**Data set: mean nearest-neighbour distance and density of states near the Fermi level of crystals of space group P3m1**

For 16 crystals of space group P3m1, we report the mean nearest-neighbour distance and density of states near the Fermi level as obtained from calculations with LDA, run in SIESTA. Unlike the other columns, the mean atomic mass is not calculated in these runs. It is derived from the formula alone.

```
crystal     mean nearest-neighbour distance (Å)  DOS within 0.2 eV of the Fermi level (states/eV per atom)  mean atomic mass (u)
AuSn2SbTe5                                 2.99                                                        0.5                132.68
TiSnTe4                                    2.85                                                        0.6                112.83
GeSnPb2                                    2.78                                                        0.4                151.44
In2Cu2Au                                   2.58                                                        0.2                110.74
ZnSiSb2                                    2.58                                                        0.3                 84.25
SiSn                                       2.55                                                        0.2                 73.40
In2Ni2Au                                   2.54                                                        0.5                108.80
HfWSi                                      2.53                                                        0.5                130.14
ZrReTeS3                                   2.52                                                        0.9                 83.54
Ge7Pb                                      2.49                                                        0.1                 89.45
Mo3Se2S4                                   2.43                                                        0.4                 63.78
HfTaCN                                     2.24                                                        0.6                 96.36
Ge2PbC                                     2.23                                                        0.5                 91.12
Si3Ge2SnC2                                 2.08                                                        0.1                 46.53
Si3GeC2                                    1.97                                                        0.2                 30.15
NbRuN2                                     1.96                                                        0.4                 55.50
```

The mean nearest-neighbour distance is largest for AuSn2SbTe5, with 2.99 Å, and smallest for NbRuN2, with 1.96 Å. As a rule, though not without exceptions, the crystals whose mean atomic mass is higher are also those whose mean nearest-neighbour distance is larger. An example that runs the other way is HfTaCN, whose mean atomic mass of 96.36 u is higher than the 73.40 u of SiSn, while its mean nearest-neighbour distance, 2.24 Å, is smaller than the 2.55 Å found for SiSn.